The table lists the density of states near the Fermi level and work function of 8 films that contain titanium, calculated with PBE in SIESTA. The crystal structures had been relaxed with PBEsol before these calculations.

```
crystal          crystal structure    film  DOS within 0.2 eV of the Fermi level (states/eV per atom)  work function (eV)
Ti2CoPtSi2(010)             P2_1/m   5.6 Å                                                       0.95                 4.3
Ti2NiPtSi2(010)             P2_1/m   5.6 Å                                                       0.97                 4.2
TiW(010)                      Cmmm   9.0 Å                                                       1.41                 4.2
TiMo2Si6(001)                 C222   6.5 Å                                                       0.55                 4.1
HfTiSi2(010)                Pmc2_1  15.3 Å                                                       0.61                 3.6
Ti4CN(100)                   I-4m2   8.3 Å                                                       0.55                 3.0
TiNbN2(001)               I4_1/amd   6.4 Å                                                       0.53                 2.6
ZrTiN2(001)                   Pmmn  12.4 Å                                                       0.47                 2.3
```

In general, a larger work function went together with a higher density of states near the Fermi level, although not in every case. The comparison of Ti2CoPtSi2(010) with TiW(010) ran counter to this: a work function of 4.3 eV against 4.2 eV came with a density of states near the Fermi level of 0.95 states/eV per atom against 1.41 states/eV per atom, so the density of states near the Fermi level of Ti2CoPtSi2(010) was lower. A mean density of states near the Fermi level of 0.52 states/eV per atom was found for the 3 crystals that contain nitrogen, and one of 0.90 states/eV per atom for the rest. The highest density of states near the Fermi level in the table was found for TiW(010), at 1.41 states/eV per atom, and the lowest for ZrTiN2(001), at 0.47 states/eV per atom.